Below are the density and band gap of 13 crystals that contain yttrium. Every value was computed with PBEsol using the unnamed plane-wave code.

```json
[
  {"crystal": "La2YAlO6", "structure": "P4/mmm", "density (g/cm³)": 6.15, "band gap (eV)": 1.7},
  {"crystal": "Y6Al2C", "structure": "Fm-3m", "density (g/cm³)": 4.51, "band gap (eV)": 0.0},
  {"crystal": "BaYSe2F", "structure": "P4/mmm", "density (g/cm³)": 5.08, "band gap (eV)": 1.5},
  {"crystal": "LuYNi2Sb2", "structure": "P-4m2", "density (g/cm³)": 8.60, "band gap (eV)": 0.3},
  {"crystal": "YIn4N5", "structure": "I4/mmm", "density (g/cm³)": 7.92, "band gap (eV)": 0.0},
  {"crystal": "YPb3", "structure": "Cu3Au type", "density (g/cm³)": 10.62, "band gap (eV)": 0.0},
  {"crystal": "Y2Mn2O7", "structure": "Fd-3m", "density (g/cm³)": 5.56, "band gap (eV)": 1.2},
  {"crystal": "NaYAu5Ir5", "structure": "Cmm2", "density (g/cm³)": 15.52, "band gap (eV)": 0.0},
  {"crystal": "YIr2", "structure": "cubic Laves", "density (g/cm³)": 14.94, "band gap (eV)": 0.0},
  {"crystal": "YTaC2", "structure": "R-3m", "density (g/cm³)": 9.50, "band gap (eV)": 0.0},
  {"crystal": "YSc3Ga2N6", "structure": "P3m1", "density (g/cm³)": 5.58, "band gap (eV)": 0.2},
  {"crystal": "LaYPt4Ge4", "structure": "P4mm", "density (g/cm³)": 11.59, "band gap (eV)": 0.0},
  {"crystal": "YAl2GaN4", "structure": "Pm", "density (g/cm³)": 4.50, "band gap (eV)": 2.1}
]
```

The density ranges from 4.50 g/cm³ for YAl2GaN4 up to 15.52 g/cm³ for NaYAu5Ir5. A larger band gap tends to go with a lower density, although not in every case. Comparing LuYNi2Sb2 and Y6Al2C shows an exception. The band gap is larger for LuYNi2Sb2 (0.3 eV) than for Y6Al2C (0.0 eV). The density, however, is higher for LuYNi2Sb2 (8.60 g/cm³) than for Y6Al2C (4.51 g/cm³).